## The change in volume per atom and distance to the site's neighbours of point defects in crystals that contain niobium

The table lists 7 point defects in crystals that contain niobium with their change in volume per atom and distance to the site's neighbours. All values were calculated with vdW-DF-C09 in SIESTA 5.4.2.

```
crystal	crystal structure	defect	change in volume (%)	mean distance to neighbours (Å)
NbMnBr6	P-31m	16.7% S	-3.497	2.31
NbWSe2S2	P-6m2	25% As	-1.176	2.79
NbWTeSe3	Pm	8.33% P	-0.443	2.45
HfNbSiGeO8	I-4m2	4.17% N	-0.093	1.69
TaNbRu2	P4/mmm	12.5% W, −0.8% biaxial strain in the (001) plane	-0.027	2.65
Ta2Nb3N5	Amm2	10% C	0.441	2.22
NbS2	CdI2 type	12.5% Se	2.429	2.61
```

NbS2 with 12.5% Se has the largest change in volume per atom in the table, 2.429 %. NbMnBr6 with 16.7% S has the smallest, −3.497 %. No clear link between the change in volume per atom and the distance to the site's neighbours appears in these results.